The following elastic constant C11, longitudinal speed of sound and transverse speed of sound values were obtained from SIESTA 5.4.2 calculations with vdW-DF-cx. The set comprised 13 crystals with the rock-salt structure.

```
crystal  C11 (GPa)  longitudinal speed of sound (km/s)  transverse speed of sound (km/s)
NaBr            47                                3.41                             1.957
NaF             91                                5.50                             3.339
MgTe           100                                4.44                             2.667
PbTe           126                                3.18                             1.849
SnTe           130                                3.52                             2.040
CaS            142                                6.70                             4.031
InAs           148                                3.93                             2.028
PbS            149                                3.66                             2.062
LuS            294                                4.41                             2.312
ScN            422                                9.90                             6.168
ZrN            589                                8.11                             4.640
HfN            609                                5.96                             3.383
TiN            629                               10.09                             6.033
```

TiN came out with the highest longitudinal speed of sound, 10.09 km/s. At the other end, PbTe gave 3.18 km/s. Crystals with a higher transverse speed of sound generally had a higher longitudinal speed of sound as well. Against the tendency, SnTe shows a higher transverse speed of sound than InAs (2.040 km/s vs. 2.028 km/s), while its longitudinal speed of sound is lower (3.52 km/s vs. 3.93 km/s). The 4 crystals that contain nitrogen had a mean longitudinal speed of sound of 8.52 km/s, the others one of 4.31 km/s.